## Table of minimum direct gap and volume per atom for crystals that contain cadmium

For 9 crystals that contain cadmium, the table reports the minimum direct gap and volume per atom as calculated with PBE in the unnamed code. Unlike the other columns, the mean atomic mass follows directly from the formula, not from the calculations.

```
crystal      structure  minimum direct gap (eV)  mean atomic mass (u)  volume per atom (Å³)
Mg2Cd2TeSe3       P3m1                      0.9                 79.74                  30.1
Mg2ZnCdSe4          Cm                      1.5                 67.79                  26.8
CdP               Pbca                      0.6                 71.69                  22.0
HfCd2SnO6           R3                      1.8                 61.80                  13.0
KCdCO3F          P-6m2                      1.8                 32.93                  14.6
MgCd3HgTe5        Imm2                      0.5                120.01                  36.0
Zn5CdTe6          P3m1                      0.8                100.41                  30.6
Mg2CdO3          P-3m1                      2.1                 34.84                  10.9
CdPb5Te6          C2/m                      1.0                159.50                  34.3
```

As a rule, the volume per atom is smaller where the minimum direct gap is larger, with some exceptions. CdPb5Te6 runs against this trend. Its minimum direct gap is larger than that of CdP (1.0 eV against 0.6 eV), yet its volume per atom is larger (34.3 Å³ against 22.0 Å³). Averaged over the 3 crystals that contain oxygen, the minimum direct gap is 1.9 eV. The remaining crystals average 0.9 eV. No crystal here exceeds Mg2CdO3 in minimum direct gap (2.1 eV), and none falls below MgCd3HgTe5 (0.5 eV).